## Crystals that contain tellurium and their volume per atom, density and effective hole mass

For 11 crystals that contain tellurium, we compute the volume per atom, density and effective hole mass with PBEsol, using GPAW, and collect the results in the table below.

```
crystal,structure,volume per atom (Å³),density (g/cm³),hole mass (mₑ)
TiTeO4,Cmmm,12.1,5.48,1.58
SrLi3GaTe4,P-43m,30.8,4.12,0.83
MgZn2Pb3Te6,P3m1,36.0,5.92,0.77
Ag2SiTe3,Cmc2_1,29.3,5.93,0.45
Mg3Zn3Te5Se,P3m1,29.5,4.63,0.34
AgBiTeSe,R3m,31.8,6.83,0.25
Ga2Cu2TeS3,C2,20.4,4.98,0.24
Zn2TeSe,Pmn2_1,24.9,5.62,0.21
Zn8Te7Se,Pmm2,27.1,5.73,0.21
ZnAlSbTe,R3m,28.5,4.98,0.19
MgCd5Te3Se3,P3m1,30.6,5.45,0.18
```

TiTeO4 has the largest effective hole mass in the table (1.58 mₑ), and MgCd5Te3Se3 has the smallest effective hole mass (0.18 mₑ). Sorting the crystals by volume per atom does not bring the effective hole mass into any clear order.